Calculations with r2SCAN in VASP provide the maximum shift of a host atom and density of states near the Fermi level of the 9 point defects in crystals that contain titanium compiled below.

| crystal | crystal structure | defect | max. shift of a host atom (Å) | DOS within 0.4 eV of the Fermi level (states/eV per atom) |
|---|---|---|---|---|
| Ti2N | P4_2/mnm | H interstitial, cell of 25 atoms | 0.0 | 0.445 |
| TiAlRu2 | P4/mmm | Al-on-Ti antisite, cell of 32 atoms | 0.0 | 0.615 |
| Ti3Au | Pm-3n | Ti-on-Au antisite, cell of 32 atoms | 0.0 | 1.164 |
| TiTaAl4 | Amm2 | Ta vacancy, cell of 35 atoms | 0.1 | 0.389 |
| ZrTiNbN3 | Imm2 | Nb-on-Zr antisite, cell of 30 atoms | 0.1 | 0.377 |
| TiPt7Si8 | Pm | Si vacancy (site 2 of 8), cell of 31 atoms | 0.1 | 0.316 |
| ZrTiCN | R3m | Ti vacancy, cell of 27 atoms | 0.2 | 0.195 |
| TiMoN2 | Pmm2 | Ti vacancy, cell of 31 atoms | 0.2 | 0.244 |
| HfTiVN3 | P3m1 | Ti vacancy, cell of 23 atoms | 0.2 | 0.402 |

- A higher density of states near the Fermi level generally goes with a smaller maximum shift of a host atom in this set.
- The Ti vacancy in HfTiVN3 and the Si vacancy in TiPt7Si8 run counter to this trend. The density of states near the Fermi level is 0.402 states/eV per atom for the Ti vacancy in HfTiVN3 and 0.316 states/eV per atom for the Si vacancy in TiPt7Si8, whereas the maximum shift of a host atom is 0.2 Å and 0.1 Å, so that the maximum shift of a host atom of the Ti vacancy in HfTiVN3 is larger despite its higher density of states near the Fermi level.
- Separating the 5 crystals that contain nitrogen from the others gives mean density of states near the Fermi level values of 0.333 states/eV per atom and 0.621 states/eV per atom, respectively.